**Computed volume per atom and density of states near the Fermi level for a set of crystals that contain carbon**

This table collects the calculated volume per atom and density of states near the Fermi level of 11 crystals that contain carbon. VASP serves for all calculations, which use AM05. Calculations of this kind leave open whether each of these crystals can be synthesised. Some of them exist only as computed structures.

```
crystal          volume per atom (Å³)  DOS within 0.2 eV of the Fermi level (states/eV per atom)
SnGeSiC (P3m1)                   18.5                                                       0.07
Ge3C (P-4m2)                     17.1                                                       0.11
Ge2PbC (P-6m2)                   20.7                                                       0.11
ZrC (rock salt)                  12.7                                                       0.15
ZrInCN (P4/mmm)                  12.8                                                       0.21
Hf2TaC3 (P-3m1)                  11.7                                                       0.23
ZrVC2 (R-3m)                     10.6                                                       0.43
NbSiC2 (R3m)                     12.2                                                       0.47
TaVC2 (P4/mmm)                   10.0                                                       0.49
HfMoC2 (P-4m2)                   13.8                                                       0.49
TiNb2CN2 (Amm2)                  10.6                                                       0.70
```

Of all entries, TiNb2CN2 shows the highest density of states near the Fermi level, at 0.70 states/eV per atom, while SnGeSiC shows the lowest density of states near the Fermi level, at 0.07 states/eV per atom. A higher density of states near the Fermi level mostly goes with a smaller volume per atom in this set.

One exception is HfMoC2: its density of states near the Fermi level is higher than that of Hf2TaC3 (0.49 states/eV per atom against 0.23 states/eV per atom), yet its volume per atom is larger (13.8 Å³ against 11.7 Å³). The 3 crystals that contain germanium have a mean density of states near the Fermi level of 0.10 states/eV per atom, and the remaining ones a mean density of states near the Fermi level of 0.40 states/eV per atom.